## The formation energies of crystals of three elements

Calculations with r2SCAN in VASP yield the formation energies for 15 crystals of three elements. These values make up the table. The formula alone fixes the mean atomic mass listed in the table.

| crystal | structure | formation energy (eV/atom) | mean atomic mass (u) |
|---|---|---|---|
| Ge2PN3 | P2_1 | 0.29 | 36.38 |
| In2SbN | P3m1 | 0.12 | 91.35 |
| LiMg2Ag3 | P-3m1 | −0.20 | 63.19 |
| Mg5CdAs4 | P-42m | −0.52 | 53.36 |
| Zn5Te3Se2 | Cm | −0.66 | 86.76 |
| GaInS3 | R3c | −0.67 | 56.14 |
| Ta2NbC3 | Cmcm | −0.72 | 81.81 |
| CdHgO2 | R-3m | −0.84 | 86.25 |
| YPd2Ge2 | I4/mmm | −0.85 | 89.40 |
| RbLiSe | P4/nmm | −1.40 | 57.13 |
| YBi3Cl12 | Im-3m | −1.41 | 71.33 |
| HfTaN2 | C2 | −1.52 | 96.86 |
| Y3Sc4N7 | R-3m | −2.08 | 38.90 |
| NaBiF6 | Fm-3m | −2.32 | 43.24 |
| LaLuO3 | R-3c | −3.79 | 72.38 |

The formation energy does not follow the mean atomic mass in any evident way. With a mean atomic mass of 71.33 u, YBi3Cl12 is close to LaLuO3 at 72.38 u. Its formation energy of −1.41 eV/atom, however, lies well apart from the −3.79 eV/atom of LaLuO3.